Calculations with r2SCAN in VASP 6.6.1 yielded the density of states near the Fermi level, volume per atom and formation energy of 6 crystals of space group Fm-3m that contain selenium, which are listed below. Only the mean atomic mass is taken directly from the formula rather than from the calculations.

| crystal | DOS within 0.2 eV of the Fermi level (states/eV per atom) | volume per atom (Å³) | mean atomic mass (u) | formation energy (eV/atom) |
|---|---|---|---|---|
| Cs2SeBrF6 | 0.393 | 22.4 | 53.87 | -2.063 |
| La2AlFeSe6 | 0.332 | 23.8 | 83.45 | -1.175 |
| La2MnAlSe6 | 0.221 | 23.9 | 83.36 | -1.310 |
| Sr2FeWSe6 | 0.500 | 25.0 | 88.88 | -0.843 |
| Ba2AlOsSe6 | 0.998 | 25.2 | 96.57 | -0.943 |
| SrCaSn2Se6 | 0.478 | 29.1 | 83.89 | -0.751 |

For most of the crystals, a larger volume per atom goes together with a higher formation energy. Not all crystals follow this pattern. The volume per atom is larger for La2MnAlSe6 (23.9 Å³) than for La2AlFeSe6 (23.8 Å³), whereas the formation energy of La2MnAlSe6 (-1.310 eV/atom) is lower than that of La2AlFeSe6 (-1.175 eV/atom).